Computed volume per atom and lattice parameter c for a set of crystals of space group P-62m that contain indium

The following table lists 6 crystals of space group P-62m that contain indium together with their volume per atom and lattice parameter c, values that were obtained from r2SCAN calculations carried out in VASP. Whereas the other quantities were calculated, the mean atomic mass is obtained directly from the formula of each crystal.

```json
[
  {"crystal": "CaInGe", "volume per atom (Å³)": 24.55, "c (Å)": 4.589, "mean atomic mass (u)": 76},
  {"crystal": "GaIn2", "volume per atom (Å³)": 23.83, "c (Å)": 3.527, "mean atomic mass (u)": 100},
  {"crystal": "Zr6In2Ni", "volume per atom (Å³)": 21.63, "c (Å)": 3.445, "mean atomic mass (u)": 93},
  {"crystal": "YInPt", "volume per atom (Å³)": 21.71, "c (Å)": 3.861, "mean atomic mass (u)": 133},
  {"crystal": "LaInPt", "volume per atom (Å³)": 24.00, "c (Å)": 4.180, "mean atomic mass (u)": 150},
  {"crystal": "LuInPt", "volume per atom (Å³)": 20.84, "c (Å)": 3.775, "mean atomic mass (u)": 162}
]
```

Within this set, CaInGe has the largest lattice parameter c, at 4.589 Å, whereas Zr6In2Ni has the smallest lattice parameter c, at 3.445 Å. Looking across the table, the volume per atom is mostly larger where the lattice parameter c is larger, even if this does not hold for every pair of crystals. An exception can be seen in YInPt compared with GaIn2, since YInPt has a larger lattice parameter c (3.861 Å as opposed to 3.527 Å) but a smaller volume per atom (21.71 Å³ as opposed to 23.83 Å³).